## Results for crystals of three elements: densities of states near the Fermi level

For 8 crystals of three elements, I calculated the densities of states near the Fermi level with revPBE, using FLEUR. The values are collected below. Structural relaxation was carried out separately, with PBE, prior to these calculations. The mean atomic mass follows from the formula alone and was not calculated.

| crystal | structure | mean atomic mass (u) | DOS within 0.2 eV of the Fermi level (states/eV per atom) |
|---|---|---|---|
| CrFeB8 | C2/m | 19 | 0.11 |
| In2AuSn2 | C2/m | 133 | 0.44 |
| VWC | Pmn2_1 | 82 | 0.54 |
| TiIrO4 | I-4m2 | 51 | 0.59 |
| YZnPb | Imma | 120 | 0.72 |
| LuTiSi | P4/nmm | 84 | 0.88 |
| NiIrSi | half-Heusler | 93 | 0.88 |
| InCoNi | P6_3/mmc | 77 | 1.27 |

CrFeB8 shows the lowest density of states near the Fermi level (0.11 states/eV per atom), and InCoNi the highest (1.27 states/eV per atom). I see no clear relation between the density of states near the Fermi level and the mean atomic mass in this table.